### Phosphorus-doped crystals: change in volume per atom, substitution energy and distance to the site's neighbours

Here we collect 11 phosphorus-doped crystals. For each, the change in volume per atom, substitution energy and distance to the site's neighbours were calculated with MACE-MPA-0, using MACE 0.3.16.

```
crystal,crystal structure,defect,change in volume (%),substitution energy (eV),mean distance to neighbours (Å)
AlGa4Sb5,Cm,"P-doped, cell of 30 atoms",-2.46,-0.3,2.4270
MnS,R-3m,"P-doped, cell of 28 atoms",-1.14,0.6,2.4833
MgSiAs2,I-42d,"P-doped, cell of 32 atoms",-0.84,-0.2,2.4289
HgSe,R3m,"P-doped, −1.2% biaxial strain in the (111) plane, cell of 32 atoms",-0.83,0.7,2.4341
Si5Ge3,Pm,"P-doped, cell of 32 atoms",-0.80,-0.1,2.3713
SiGe,Pm,"P-doped, cell of 32 atoms",-0.69,-0.1,2.3860
ZrSeS,Imma,"P-doped, cell of 24 atoms",-0.52,1.7,2.5817
Zr3CN,R3c,"P-doped, cell of 30 atoms",2.77,1.6,2.4857
Si4SnC5,Cm,"P-doped, cell of 30 atoms",3.20,1.4,2.1848
LiTaO3,R3c,"P-doped, cell of 40 atoms",4.47,8.0,2.3960
Al2O3,R-3c,"P-doped, cell of 40 atoms",5.61,10.6,2.1736
```

The largest change in volume per atom in the table belongs to P-doped Al2O3 (5.61 %). The smallest change in volume per atom belongs to P-doped AlGa4Sb5 (-2.46 %). There is a general tendency for the substitution energy to be higher in crystals whose change in volume per atom is larger. An exception appears with P-doped SiGe and P-doped HgSe. The substitution energy of P-doped SiGe is lower (-0.1 eV, against 0.7 eV for P-doped HgSe), even though P-doped SiGe has the larger change in volume per atom (-0.69 %, against -0.83 %). Likewise, P-doped Si4SnC5 and P-doped ZrSeS do not follow the tendency. With 3.20 %, the change in volume per atom of P-doped Si4SnC5 is larger than the -0.52 % of P-doped ZrSeS, but its substitution energy of 1.4 eV is lower than the 1.7 eV found for P-doped ZrSeS.

For these energies, the defects are neutral and the pure elements serve as the source and sink of atoms.